## Effective hole mass and effective electron mass of crystals that contain mercury: calculated values

The following table presents the effective hole mass and effective electron mass of 12 crystals that contain mercury, as calculated with GLLB-SC using GPAW. The atomic positions and cell shapes were taken from earlier relaxations carried out with PBEsol. The column for mean atomic mass is derived from the composition of each crystal rather than from the calculations.

| crystal | hole mass (mₑ) | mean atomic mass (u) | electron mass (mₑ) |
|---|---|---|---|
| ZnCd2HgS4 (P3m1) | 0.39 | 77.38 | 0.14 |
| HgPbSe2 (P3m1) | 0.59 | 141.43 | 0.17 |
| Cs2HgS2 (Pbam) | 3.47 | 106.11 | 0.70 |
| BeCd2HgSe4 (Pmm2) | 0.27 | 93.79 | 0.11 |
| MgCdHgSe3 (P3m1) | 0.21 | 95.70 | 0.08 |
| ZnCdHg2S4 (Pm) | 0.29 | 88.40 | 0.11 |
| Zn6CdHgS8 (P3m1) | 0.60 | 60.11 | 0.24 |
| ZnHgPbS3 (P3m1) | 0.54 | 94.89 | 0.23 |
| MgHgS2 (P3m1) | 0.43 | 72.25 | 0.17 |
| MgHgS2 (P-4m2) | 0.48 | 72.25 | 0.21 |
| Zn3HgSe2S2 (Amm2) | 0.28 | 77.35 | 0.12 |
| CdHgSnTe4 (I-4) | 0.11 | 134.59 | 0.05 |

Of all the entries, Cs2HgS2 shows the largest effective hole mass (3.47 mₑ), while CdHgSnTe4 shows the smallest effective hole mass (0.11 mₑ). Crystals with a larger effective electron mass generally have a larger effective hole mass as well, although the relation is not strict. A counterexample is provided by MgHgS2 (P-4m2) and HgPbSe2. With an effective electron mass of 0.21 mₑ, MgHgS2 (P-4m2) exceeds the 0.17 mₑ of HgPbSe2 in this respect, yet its effective hole mass is smaller: 0.48 mₑ, as opposed to 0.59 mₑ for HgPbSe2.